# Mean nearest-neighbour distance, degree of spin polarisation near the Fermi level and density of crystals of three elements

For 8 crystals of three elements, the mean nearest-neighbour distance, degree of spin polarisation near the Fermi level and density given below were calculated with PBEsol using the unnamed code.

| crystal | mean nearest-neighbour distance (Å) | degree of spin polarisation (%) | density (g/cm³) |
|---|---|---|---|
| SrVBi2 (I4/mmm) | 3.076 | 43.1 | 8.0 |
| CrCuTe2 (P4/mmm) | 2.748 | 39.9 | 7.4 |
| MnPtSb (half-Heusler) | 2.660 | 84.0 | 10.7 |
| Cu2AgRu (I-4m2) | 2.646 | 38.4 | 10.5 |
| CoNiRu2 (Pmmm) | 2.551 | 7.4 | 11.2 |
| Co3Rh2Ir (Cm) | 2.527 | 9.1 | 13.0 |
| Fe5Co2Ni3 (P2/m) | 2.472 | 36.0 | 8.8 |
| MnGaNi (P6_3/mmc) | 2.412 | 28.6 | 8.4 |

CoNiRu2 has the lowest degree of spin polarisation near the Fermi level (7.4 %), and MnPtSb the highest (84.0 %). A higher degree of spin polarisation near the Fermi level tends to go with a larger mean nearest-neighbour distance. Fe5Co2Ni3 departs from this: its degree of spin polarisation near the Fermi level is higher than that of CoNiRu2 (36.0 % against 7.4 %), yet its mean nearest-neighbour distance is smaller (2.472 Å against 2.551 Å). The mean degree of spin polarisation near the Fermi level is 17.5 % for the 3 crystals that contain cobalt and 46.8 % for the remainder.